For 6 crystals of two elements I calculated the formation energy and mean nearest-neighbour distance with LAK, running the calculations in VASP 6.6.1. The table lists the results.

| crystal | structure | formation energy (eV/atom) | mean nearest-neighbour distance (Å) |
|---|---|---|---|
| RbBr | rock salt | −2.130 | 3.44 |
| BP | wurtzite | −0.476 | 1.97 |
| AlCu | CsCl type | −0.144 | 2.58 |
| VMo3 | Immm | −0.099 | 2.73 |
| SiGe | P-3m1 | 0.050 | 2.43 |
| Al3Pb | Cu3Au type | 0.499 | 3.11 |

The formation energy ranges from −2.130 eV/atom for RbBr up to 0.499 eV/atom for Al3Pb. Across this table, the mean nearest-neighbour distance shows no clear dependence on the formation energy.